Listed below are 10 crystals that contain arsenic together with their estimated Vickers hardness and Debye temperature, as calculated with PET-OMAD-S in UPET.

| crystal | structure | estimated Vickers hardness (GPa) | elastic Debye temperature (K) |
|---|---|---|---|
| Ga2BAs2P | Imm2 | 8.15 | 411.52 |
| Al4SbAs2P | P-42m | 5.29 | 360.18 |
| Al2InAs2P | P3m1 | 5.06 | 330.87 |
| Al3SbAs2 | I-4m2 | 4.89 | 326.17 |
| Ga5SbAsP3 | R3m | 5.50 | 325.58 |
| Ga4SbAs3 | I-42m | 5.56 | 298.93 |
| In7As2P5 | C2 | 4.48 | 272.04 |
| Ga7Sb4As3 | Cm | 4.68 | 265.48 |
| AlGa4Sb4As | Cm | 4.41 | 258.72 |
| In2AsP | F-43m | 4.26 | 258.58 |

In this set, no crystal exceeds Ga2BAs2P in estimated Vickers hardness (8.15 GPa), and none falls below In2AsP (4.26 GPa). There is a general tendency for the estimated Vickers hardness to be higher where the Debye temperature is higher. Compare Al2InAs2P with Ga4SbAs3. Although Al2InAs2P has the higher Debye temperature (330.87 K versus 298.93 K), its estimated Vickers hardness of 5.06 GPa is lower than that of Ga4SbAs3, which is 5.56 GPa.